Calculated density, Poisson's ratio and volume per atom for crystals that contain titanium

For 6 crystals that contain titanium, the density, Poisson's ratio and volume per atom were calculated with LAK using VASP, and the results are collected in the table below. Note the mean atomic mass column: it comes straight from the formula rather than from the calculations.

```json
[
  {"crystal": "SrTiO3", "structure": "cubic perovskite", "density (g/cm³)": 4.971, "Poisson's ratio": 0.241, "volume per atom (Å³)": 12.26, "mean atomic mass (u)": 36.7},
  {"crystal": "TiSiO4", "structure": "F-43m", "density (g/cm³)": 1.871, "Poisson's ratio": 0.376, "volume per atom (Å³)": 20.70, "mean atomic mass (u)": 23.3},
  {"crystal": "TiN", "structure": "rock salt", "density (g/cm³)": 5.264, "Poisson's ratio": 0.223, "volume per atom (Å³)": 9.76, "mean atomic mass (u)": 30.9},
  {"crystal": "TiC", "structure": "rock salt", "density (g/cm³)": 4.788, "Poisson's ratio": 0.201, "volume per atom (Å³)": 10.38, "mean atomic mass (u)": 29.9},
  {"crystal": "TiGeO3", "structure": "cubic perovskite", "density (g/cm³)": 4.714, "Poisson's ratio": 0.291, "volume per atom (Å³)": 11.87, "mean atomic mass (u)": 33.7},
  {"crystal": "TiO2", "structure": "fluorite", "density (g/cm³)": 4.682, "Poisson's ratio": 0.324, "volume per atom (Å³)": 9.44, "mean atomic mass (u)": 26.6}
]
```

The highest Poisson's ratio here is that of TiSiO4, 0.376, and the lowest is found for TiC, 0.201. Crystals with a higher Poisson's ratio tend to have a lower density, although the trend is not perfect. SrTiO3 and TiC go against this tendency. The Poisson's ratio is higher for SrTiO3 (0.241) than for TiC (0.201), whereas the density of SrTiO3, 4.971 g/cm³, is higher than that of TiC, 4.788 g/cm³.